Data set: change in volume per atom and distance to the site's neighbours of bismuth-doped crystals

This data set lists the change in volume per atom and distance to the site's neighbours of 11 bismuth-doped crystals, all calculated with PET-MAD-S 1.6 in UPET.

| crystal | crystal structure | defect | change in volume (%) | mean distance to neighbours (Å) |
|---|---|---|---|---|
| HfSn3O8 | P2/m | Bi-doped, cell of 24 atoms | 2.8 | 2.181 |
| Mg5ZnO6 | Cmmm | Bi-doped, cell of 24 atoms | 9.8 | 2.326 |
| NbW2CN2 | P-6m2 | Bi-doped, −2.4% biaxial strain in the (0001) plane, cell of 24 atoms | 1.9 | 2.370 |
| Si | R-3m | Bi-doped, +1% biaxial strain in the (111) plane, cell of 32 atoms | 1.1 | 2.626 |
| TaNbN | P3m1 | Bi-doped, cell of 27 atoms | 2.4 | 2.655 |
| Zn4Hg2Te3Se3 | P3m1 | Bi-doped, cell of 36 atoms | 0.3 | 2.661 |
| Si3Ge5Sn2 | Imm2 | Bi-doped, cell of 30 atoms | 3.2 | 2.728 |
| IrSnSe | P2_1/c | Bi-doped, cell of 36 atoms | 0.6 | 2.729 |
| Si5Sn2Pb | Cm | Bi-doped, cell of 32 atoms | 0.2 | 2.734 |
| CdPbS2 | R-3m | Bi-doped, cell of 28 atoms | −0.3 | 2.863 |
| CuAuSn2 | P-6m2 | Bi-doped, cell of 32 atoms | 0.8 | 2.935 |

Among the crystals listed, the largest distance to the site's neighbours belongs to Bi-doped CuAuSn2 (2.935 Å) and the smallest distance to the site's neighbours to Bi-doped HfSn3O8 (2.181 Å). In general, the distance to the site's neighbours runs against the change in volume per atom: where the change in volume per atom is larger, the distance to the site's neighbours is usually smaller. One departure from this trend is Bi-doped Si3Ge5Sn2: its change in volume per atom of 3.2 % is larger than that of Bi-doped NbW2CN2 (1.9 %), yet its distance to the site's neighbours, 2.728 Å, is larger than the 2.370 Å of Bi-doped NbW2CN2.